## Computed lattice parameter a and product of resistivity and mean free path for crystals of space group F-43m

We worked through 12 crystals of space group F-43m in the unnamed code, computing the lattice parameter a and product of resistivity and mean free path of each with r2SCAN, and the results went into the table below.

```
crystal    a (Å)  resistivity × mean free path (×10⁻¹⁶ Ω m²)
ZrHfAl4   7.4665                                       70.26
TaAgPtRu  6.3129                                       36.50
TiVIrMo   6.1336                                       27.97
ZrZnNi4   6.7112                                       16.79
AlCu2Ru   5.8559                                       13.46
InCu4Pd   6.8697                                       13.43
TiAlCuRh  6.0465                                       10.75
Cu4PdSn   6.8907                                        9.15
Cu4AuSn   6.9723                                        9.01
TaW2Mo    6.3811                                        8.93
NbRuMo2   6.3040                                        8.69
TiNbMo2   6.3744                                        5.30
```

Of all the crystals, ZrHfAl4 had the largest product of resistivity and mean free path, 70.26 ×10⁻¹⁶ Ω m², and TiNbMo2 had the smallest product of resistivity and mean free path, 5.30 ×10⁻¹⁶ Ω m². The products of resistivity and mean free path and lattice parameters a in the table did not line up in any clear way. Averaged over the 3 crystals that contain aluminium, the product of resistivity and mean free path came to 31.49 ×10⁻¹⁶ Ω m², and over the rest to 15.09 ×10⁻¹⁶ Ω m².